## Crystals of space group I-42m: Poisson's ratio, elastic constant C11 and lattice parameter a

Listed below are 8 crystals of space group I-42m together with their Poisson's ratio, elastic constant C11 and lattice parameter a, as calculated in SevenNet 0.13.0 at the SevenNet-0 level.

```
crystal	Poisson's ratio	C11 (GPa)	a (Å)
ZnAg2PbS4	0.44	62.8	5.7571
Au2HgSiTe4	0.44	50.5	6.4140
ZrZnCu2Se4	0.43	59.4	5.7776
Ag2HgSiTe4	0.40	44.3	6.3790
TiZnCu2Se4	0.38	66.7	5.6657
HfZnCu2S4	0.38	84.0	5.4749
Zn2InAgSe4	0.37	60.0	5.9646
Li2HgSiTe4	0.34	36.5	6.2709
```

As a general trend, a crystal with a higher elastic constant C11 tends to have a smaller lattice parameter a. Compare Au2HgSiTe4 with Li2HgSiTe4. The elastic constant C11 is 50.5 GPa for Au2HgSiTe4 and 36.5 GPa for Li2HgSiTe4, so Au2HgSiTe4 has the higher elastic constant C11, but its lattice parameter a is larger: 6.4140 Å against 6.2709 Å. Averaged over the 3 crystals that contain tellurium, the elastic constant C11 is 43.8 GPa. For the remaining crystals it is 66.6 GPa.